For 19 crystals that contain oxygen, we report the band gaps as obtained from calculations with rSCAN, run in Quantum ESPRESSO. Structural relaxation was done in a separate, earlier step with PBEsol, and the values here were computed on the resulting structures. Unlike the other columns, the mean atomic mass is not calculated in these runs. It is derived from the formula alone.

```
crystal           band gap (eV)  mean atomic mass (u)
CdCuO2 (P3m1)             0.000                 51.99
TiO2 (P6_3/mmc)           3.951                 26.62
NiSO4 (Cmcm)              2.144                 25.79
TiO2 (I4_1/amd)           2.659                 26.62
KLiNb2O6 (R32)            2.361                 32.78
ScTi3O4 (Cmmm)            0.000                 31.57
TiO2 (P4_2/mnm)           2.352                 26.62
LaYAl2O6 (R32)            5.289                 37.78
YAlO3 (R-3c)              5.743                 32.78
TaNbO5 (I4mm)             1.593                 50.55
SiO2 (P6_3/mmc)           5.972                 20.03
MgZnO2 (R-3m)             3.331                 30.42
WO3 (P6/mmm)              0.623                 57.96
ZrO2 (fluorite)           3.988                 41.07
ZnCdW2O8 (P2)             3.005                 56.12
Na2TiMoO6 (R3)            2.335                 28.58
CaTiO3 (I4/mcm)           2.900                 27.19
YAlO3 (P6_3/mmc)          4.282                 32.78
Rb3TaNb2O9 (Cm)           2.509                 51.14
```

In this table, the band gap and the mean atomic mass show no clear relation to each other. Taken together, the 3 crystals in the table that contain yttrium reach a mean band gap of 5.105 eV, while the others average 2.483 eV.